In this exercise we look at 15 films that contain gold. For each one, the mean nearest-neighbour distance and surface energy were calculated with PET-OMat-S, using UPET.

| crystal | crystal structure | film | mean nearest-neighbour distance (Å) | surface energy (J/m²) |
|---|---|---|---|---|
| Li2GaAu(110) | F-43m | 4.4 Å | 2.634 | 0.7 |
| AlAuTe2(11-20) | P3m1 | 6.6 Å | 2.656 | 0.1 |
| Ag2Au(10-11) | CdI2 type | 12.0 Å | 2.898 | 0.7 |
| CuAuSb(010) | Pmm2 | 6.3 Å | 2.678 | 0.6 |
| Au5Pt(100) | C2/m | 21.2 Å | 2.885 | 0.8 |
| AuPt(10-10) | R-3m | 4.1 Å | 2.710 | 1.3 |
| Sc2Nb2AgAu(010) | Cm | 4.5 Å | 2.803 | 1.5 |
| Ca2Au2Pb(100) | P4/mbm | 11.9 Å | 3.022 | 0.7 |
| AuSb2(001) | Pa-3 | 13.3 Å | 2.752 | 0.3 |
| GaAuTe2(11-20) | R3m | 4.5 Å | 2.618 | 0.0 |
| TiZn2Ni2Au(110) | P4mm | 8.4 Å | 2.515 | 1.4 |
| Ag3Au(11-20) | R-3m | 5.9 Å | 2.816 | 0.8 |
| AuSn2Sb2(100) | Aea2 | 6.6 Å | 2.742 | 0.2 |
| Al4CuAu(100) | I422 | 9.2 Å | 2.538 | 1.0 |
| SrAuSi3(100) | I4mm | 8.8 Å | 2.621 | 0.6 |

In this set of crystals, knowing the surface energy tells us little about the mean nearest-neighbour distance. The highest surface energy in the table belongs to Sc2Nb2AgAu(010) (1.5 J/m²). The lowest belongs to GaAuTe2(11-20) (0.0 J/m²).